## Films with (100) faces: surface energy and work function

The table below covers 10 films with (100) faces and gives the surface energy and work function of each. PBE calculations in CP2K supply every value.

```
crystal        crystal structure    film  surface energy (J/m²)  work function (eV)
Sc4AlN5(100)                C2/m  18.2 Å                   3.35               3.153
NbW(100)                    Cmme   9.7 Å                   3.23               3.822
MgZnO2(100)                 Cmmm  15.7 Å                   2.75               5.841
TiTaRu2(100)                Pmma   6.7 Å                   2.27               4.627
MnP(100)                    Pnma   5.2 Å                   2.25               4.648
TaSiAs(100)               P4/nmm   7.0 Å                   1.93               4.538
ZrGe(100)                   Pnma   3.5 Å                   1.91               3.139
TiNb(100)                   Cmmm   8.2 Å                   1.90               3.473
Ru2SiGe(100)                P2_1  14.4 Å                   1.78               4.680
LaNi2B2C(100)             I4/mmm   3.8 Å                   1.72               3.800
```

Knowing the work function of a crystal here tells little about its surface energy. The table's highest surface energy belongs to Sc4AlN5(100) (3.35 J/m²), its lowest to LaNi2B2C(100) (1.72 J/m²).